**Crystals of space group Imm2 that contain nitrogen: calculated band gap and volume per atom**

Calculations with LDA in SIESTA have given us the band gap and volume per atom of 8 crystals of space group Imm2 that contain nitrogen, which are set out in the table below. We list the mean atomic mass only for reference, since it follows from the chemical formula and not from the calculations.

```
crystal     band gap (eV)  mean atomic mass (u)  volume per atom (Å³)
Al4GaN5             3.118                  24.8                 10.41
Si3Ge3N8            1.992                  29.6                  9.03
GaB3P2N2            1.034                  24.0                 13.78
TaNbN2              0.355                  75.5                 10.47
GaIn4As4N           0.000                  84.3                 23.74
Ta4NbWC2N4          0.000                  90.0                 11.14
ZrHf2Ti2N5          0.000                  61.4                 10.54
In7P6N              0.000                  71.7                 23.48
```

On the whole, crystals with a higher mean atomic mass tend to have a smaller band gap, although the trend is not without exceptions. The comparison between TaNbN2 and ZrHf2Ti2N5 runs the other way. Although the mean atomic mass of TaNbN2 is higher, at 75.5 u against 61.4 u, its band gap is larger, at 0.355 eV against 0.000 eV.